Each row of the table is one of 9 crystals of two elements. The columns hold Fermi velocity and density of states near the Fermi level, and these were computed in VASP 6.6.1 with PBE. Before these calculations, each structure had been relaxed with PBEsol.

| crystal | structure | mean Fermi velocity (×10⁵ m/s) | DOS within 0.2 eV of the Fermi level (states/eV per atom) |
|---|---|---|---|
| Si2Sn | antifluorite | 11.07 | 0.589 |
| WN | wurtzite | 4.00 | 0.671 |
| Li3Cd | Fm-3m | 7.86 | 0.445 |
| ScRu | CsCl type | 5.41 | 0.873 |
| CrTe | NiAs type | 3.71 | 0.667 |
| SiC | rock salt | 4.61 | 0.137 |
| BiTe3 | R3m | 7.12 | 0.688 |
| ReMo2 | Fmmm | 6.55 | 0.878 |
| VP | NiAs type | 2.53 | 0.619 |

The Fermi velocity and the density of states near the Fermi level show no clear relation in this table.